Table of minimum direct gap and electron affinity for films with (110) faces

The following table collects the calculated minimum direct gap and electron affinity of 11 films with (110) faces. The calculations were carried out in GPAW at the PBEsol level.

| crystal | crystal structure | film | minimum direct gap (eV) | electron affinity (eV) |
|---|---|---|---|---|
| ZrO2(110) | I4_1/amd | 5.7 Å | 3.9 | 2.815 |
| InP(110) | zinc blende | 6.2 Å | 1.0 | 4.696 |
| TlCuSe2(110) | I-42d | 8.3 Å | 0.2 | 4.736 |
| Rb2Se3(110) | Cmc2_1 | 6.2 Å | 1.3 | 2.628 |
| BP(110) | zinc blende | 14.4 Å | 1.3 | 5.235 |
| Si3Ge(110) | Pmma | 4.1 Å, H-capped | 2.9 | 3.145 |
| C(110) | diamond | 22.7 Å, H-capped | 2.0 | 0.956 |
| MgCdSe2(110) | Pmn2_1 | 7.6 Å | 1.2 | 4.487 |
| MgO(110) | rock salt | 13.4 Å | 2.2 | 2.501 |
| RbCl(110) | CsCl type | 8.2 Å | 4.2 | 1.226 |
| Ge(110) | diamond | 8.0 Å, H-capped | 1.2 | 3.517 |

The electron affinity and the minimum direct gap tend to move in opposite directions across the table. Of ZrO2(110) and C(110), it is ZrO2(110) that has the larger electron affinity (2.815 eV, against 0.956 eV for C(110)). Its minimum direct gap, however, is larger: 3.9 eV against 2.0 eV. Of all crystals listed, RbCl(110) has the largest minimum direct gap (4.2 eV) and TlCuSe2(110) the smallest (0.2 eV). A mean minimum direct gap of 0.9 eV is found for the 3 crystals that contain selenium, and one of 2.3 eV for the rest.